# Computed band gaps across crystals of space group P-43m

Listed are 10 crystals of space group P-43m together with their band gaps. The numbers come from calculations with PBEsol, run in Elk. Be aware that the structures were not relaxed with the same method. The relaxation was done earlier with PBE. Unlike the other columns, the mean atomic mass comes from the formula alone and needs no calculation.

| crystal | band gap (eV) | mean atomic mass (u) |
|---|---|---|
| In4Sb3P | 0.0 | 107 |
| Al4As3P | 1.3 | 45 |
| ScIn3N4 | 1.0 | 56 |
| Ga3BAs4 | 0.5 | 65 |
| GaIn3N4 | 0.0 | 59 |
| In4As3P | 0.0 | 89 |
| AlGa3P4 | 1.5 | 45 |
| Al4PN3 | 0.0 | 23 |
| SiC7 | 2.5 | 14 |
| In4PN3 | 0.0 | 67 |

- A mean band gap of 0.2 eV is found for the 5 crystals that contain indium, against 1.2 eV for the remaining ones.
- Crystals with a larger band gap tend to have a lower mean atomic mass, though the trend has exceptions.
- Compare ScIn3N4 with Al4PN3. The band gap is 1.0 eV for ScIn3N4 and 0.0 eV for Al4PN3, so ScIn3N4 has the larger band gap. Even so, its mean atomic mass is higher: 56 u against 23 u.